### A table of density of states near the Fermi level and volume per atom for crystals of four elements

Listed below are 18 crystals of four elements with their density of states near the Fermi level and volume per atom, each worked out in SIESTA with LDA.

```
crystal      structure  DOS within 0.2 eV of the Fermi level (states/eV per atom)  volume per atom (Å³)
Pd2Pt2SiGe3         Pm                                                        0.3                15.560
CoNiIrSi6         Imm2                                                        0.3                13.340
AlNiAgPt          Pmmm                                                        0.3                13.485
Co2PtIrSi4          Pm                                                        0.3                12.674
SrNbSeO2        P4/mmm                                                        0.3                16.737
Hf2Nb2MoC5        R-3m                                                        0.3                11.125
Hf3VAlSi3           Pm                                                        0.3                15.827
CoNiSiGe        Pmc2_1                                                        0.3                12.012
AlPd3Bi2I2       I-4m2                                                        0.4                23.894
Co2PtRuSi4          Pm                                                        0.4                12.467
PtRu3SiGe3          Pm                                                        0.5                14.418
VMoTeSe3          P3m1                                                        0.5                20.315
CoRhSb2O6         P4mm                                                        0.5                11.287
CoPdSiGe          P4mm                                                        0.6                12.939
VGeSnC             R3m                                                        0.6                17.034
CoRuSiGe          P4mm                                                        0.7                12.485
Sc2TaNbAg4        Pmm2                                                        1.1                17.028
InCoCuPd         F-43m                                                        1.1                13.554
```

No crystal here goes above the volume per atom of AlPd3Bi2I2, which is 23.894 Å³, or below that of Hf2Nb2MoC5, which is 11.125 Å³. We looked for a connection between the density of states near the Fermi level and the volume per atom in these data, but there is no clear one.